# Values of maximum shift of a host atom and outward shift of the neighbours obtained for zirconium vacancies in crystals that contain zirconium

The table below lists the maximum shift of a host atom and outward shift of the neighbours of 8 zirconium vacancies in crystals that contain zirconium, as calculated with EAM in LAMMPS.

```
crystal  crystal structure                                                                 defect  max. shift of a host atom (Å)  mean outward shift of neighbours (Å)
ZrMo2             I4_1/amd  Zr vacancy, −0.8% biaxial strain in the (001) plane, cell of 23 atoms                          0.027                                  0.00
ZrW2              I4_1/amd  Zr vacancy, −2.4% biaxial strain in the (001) plane, cell of 23 atoms                          0.033                                  0.00
ZrNi5                F-43m                                           Zr vacancy, cell of 23 atoms                          0.034                                 -0.02
Zr                  P6/mmm                            Zr vacancy (14-fold site), cell of 35 atoms                          0.050                                 -0.01
ZrAl2             P6_3/mmc                                           Zr vacancy, cell of 35 atoms                          0.067                                 -0.02
ZrNi2          cubic Laves                                           Zr vacancy, cell of 23 atoms                          0.145                                 -0.03
ZrNi3             P6_3/mmc                                           Zr vacancy, cell of 23 atoms                          0.167                                 -0.11
ZrAl3               I4/mmm                                           Zr vacancy, cell of 35 atoms                          0.672                                 -0.12
```

A smaller outward shift of the neighbours was usually found in the crystals whose maximum shift of a host atom was larger. One exception was the Zr vacancy in Zr, whose maximum shift of a host atom of 0.050 Å was larger than the 0.034 Å of the Zr vacancy in ZrNi5, while its outward shift of the neighbours, -0.01 Å, was larger than that of the Zr vacancy in ZrNi5, -0.02 Å.